Crystals of space group C2: Debye temperature, Poisson's ratio and Young's modulus

Below are 12 crystals of space group C2. The Debye temperature, Poisson's ratio and Young's modulus in the table come from PET-OMat-S calculations run in UPET.

```json
[
  {"crystal": "Ag2HgSnSe2S2", "elastic Debye temperature (K)": 175, "Poisson's ratio": 0.36, "Young's modulus (GPa)": 38.6},
  {"crystal": "Zr2HfO6", "elastic Debye temperature (K)": 194, "Poisson's ratio": 0.35, "Young's modulus (GPa)": 26.0},
  {"crystal": "AlIn3Cu2Au2Te8", "elastic Debye temperature (K)": 173, "Poisson's ratio": 0.33, "Young's modulus (GPa)": 44.6},
  {"crystal": "Si3Pb3N8", "elastic Debye temperature (K)": 395, "Poisson's ratio": 0.30, "Young's modulus (GPa)": 149.8},
  {"crystal": "Ga2Cu2SeS3", "elastic Debye temperature (K)": 331, "Poisson's ratio": 0.30, "Young's modulus (GPa)": 86.7},
  {"crystal": "BeCu2GeTe2Se2", "elastic Debye temperature (K)": 260, "Poisson's ratio": 0.29, "Young's modulus (GPa)": 71.4},
  {"crystal": "TaVMo8Si3Ge3", "elastic Debye temperature (K)": 468, "Poisson's ratio": 0.28, "Young's modulus (GPa)": 280.3},
  {"crystal": "Cu2B2Te3S", "elastic Debye temperature (K)": 331, "Poisson's ratio": 0.26, "Young's modulus (GPa)": 109.3},
  {"crystal": "Ga3InHg2Se8", "elastic Debye temperature (K)": 188, "Poisson's ratio": 0.26, "Young's modulus (GPa)": 42.7},
  {"crystal": "HfTiSi2Ge2", "elastic Debye temperature (K)": 442, "Poisson's ratio": 0.22, "Young's modulus (GPa)": 203.8},
  {"crystal": "Ti3TaSi4Ge4", "elastic Debye temperature (K)": 504, "Poisson's ratio": 0.21, "Young's modulus (GPa)": 231.0},
  {"crystal": "TiNbSi2Ge2", "elastic Debye temperature (K)": 529, "Poisson's ratio": 0.21, "Young's modulus (GPa)": 238.5}
]
```

TaVMo8Si3Ge3 has the highest Young's modulus in the table at 280.3 GPa, and Zr2HfO6 the lowest Young's modulus at 26.0 GPa. There is a tendency for the Debye temperature to be higher where the Young's modulus is higher. AlIn3Cu2Au2Te8 has a higher Young's modulus than Zr2HfO6 (44.6 GPa vs. 26.0 GPa), yet the Debye temperature of AlIn3Cu2Au2Te8 is lower: 173 K vs. 194 K. Split the table into the 5 crystals that contain silicon and the others: the mean Young's modulus is 220.7 GPa for the first group and 59.9 GPa for the second.